Worked example: longitudinal speed of sound, Debye temperature, elastic constant C11 and linear thermal expansion coefficient at 300 K of crystals that contain molybdenum

The longitudinal speed of sound, Debye temperature, elastic constant C11 and linear thermal expansion coefficient at 300 K of 7 crystals that contain molybdenum were calculated with PET-OMAD-S. The program was UPET. The results are in the table.

| crystal | longitudinal speed of sound (km/s) | elastic Debye temperature (K) | C11 (GPa) | linear thermal expansion at 300 K (×10⁻⁶/K) |
|---|---|---|---|---|
| AlMo3 (Pm-3n) | 6.790 | 524 | 454.64 | 6.08 |
| WMoC2 (P-3m1) | 7.521 | 683 | 607.11 | 5.17 |
| HfMo2 (cubic Laves) | 4.584 | 260 | 238.73 | 5.08 |
| MoSi2 (I4/mmm) | 8.064 | 694 | 371.33 | 7.33 |
| HfMoC2 (P-3m1) | 6.584 | 550 | 435.99 | 8.72 |
| VMoC2 (P-3m1) | 9.069 | 840 | 548.52 | 6.01 |
| TaRuWMo (F-43m) | 5.160 | 347 | 387.30 | 6.61 |

VMoC2 has the highest Debye temperature in the table, 840 K. The lowest Debye temperature belongs to HfMo2, with 260 K. Sort the crystals by longitudinal speed of sound. The Debye temperature then mostly grows as well. So a higher longitudinal speed of sound tends to mean a higher Debye temperature. Compare AlMo3 and HfMoC2. The longitudinal speed of sound is higher for AlMo3, 6.790 km/s against 6.584 km/s. Still, the Debye temperature of AlMo3 is lower, 524 K against 550 K.